### Density of states near the Fermi level, change in volume per atom and distance to the site's neighbours of point defects in crystals that contain lanthanum

For 10 point defects in crystals that contain lanthanum, the density of states near the Fermi level, change in volume per atom and distance to the site's neighbours were calculated with PBE using VASP. The results are collected in the following table.

| crystal | crystal structure | defect | DOS within 0.4 eV of the Fermi level (states/eV per atom) | change in volume (%) | mean distance to neighbours (Å) |
|---|---|---|---|---|---|
| LaPd2Sb2 | P4/nmm | 25% Pb | 0.47 | 1.99 | 2.765 |
| LaRu2Si2 | I4/mmm | Ag-doped, cell of 25 atoms | 0.49 | 0.53 | 2.545 |
| LaRu3Si2 | P6/mmm | 8.33% Ga | 0.82 | 0.30 | 2.563 |
| La4Bi3 | I-43d | 8.33% Mg | 1.07 | 0.13 | 3.481 |
| LaNiIrAs2 | P4/nmm | Co-doped, cell of 30 atoms | 0.58 | -0.04 | 2.467 |
| LaAgPbSb | P4/nmm | Au-doped, cell of 32 atoms | 0.58 | -0.13 | 3.244 |
| La3Sn7 | Cmmm | 7.14% In | 0.55 | -0.21 | 3.365 |
| LaPt5 | P6/mmm | 6.67% Cu | 0.67 | -0.79 | 2.688 |
| LaCu5 | P6/mmm | Y-doped, cell of 36 atoms | 0.59 | -1.04 | 3.166 |
| LaCeTa2S2 | P4mm | Sc-doped, cell of 24 atoms | 1.30 | -1.74 | 2.729 |

Within this set, the distance to the site's neighbours shows no evident dependence on the change in volume per atom. Of all crystals listed, La4Bi3 with 8.33% Mg shows the largest distance to the site's neighbours (3.481 Å). At the other end of the range stands Co-doped LaNiIrAs2, with 2.467 Å.